We collect here the elastic constant C44, minimum optical phonon frequency and volume per atom of 11 crystals of space group F-43m. Each value was computed with PET-OMAD-S using UPET.

| crystal | C44 (GPa) | min. optical phonon at Γ (cm⁻¹) | volume per atom (Å³) |
|---|---|---|---|
| ZrSi5N8 | 193.92 | 229 | 9.23 |
| TiSn5N8 | 116.44 | 99 | 12.80 |
| HfSn5N8 | 124.00 | 105 | 13.18 |
| ZrSn5N8 | 112.43 | 104 | 13.26 |
| TiAl2Ru | 95.40 | 163 | 14.26 |
| Li2CuSn | 52.11 | 142 | 14.95 |
| LiGaCdPt | 46.99 | 123 | 15.44 |
| ZrAl2Ru | 75.83 | 141 | 15.81 |
| Li2HgSn | 31.83 | 106 | 18.95 |
| Na2AgSn | 25.42 | 82 | 21.54 |
| Na2CdPb | 19.44 | 75 | 24.77 |

The data show a tendency for the volume per atom and the elastic constant C44 to move in opposite directions. A crystal with a larger volume per atom mostly has a lower elastic constant C44. The trend does not hold for HfSn5N8 relative to TiSn5N8. The volume per atom is larger for HfSn5N8 (13.18 Å³) than for TiSn5N8 (12.80 Å³). The elastic constant C44 of HfSn5N8 (124.00 GPa) is nonetheless higher than that of TiSn5N8 (116.44 GPa). The elastic constant C44 ranges from 19.44 GPa for Na2CdPb to 193.92 GPa for ZrSi5N8. Crystals that contain nitrogen number 4 in this table. Their mean elastic constant C44 is 136.70 GPa, compared with 49.57 GPa for the others.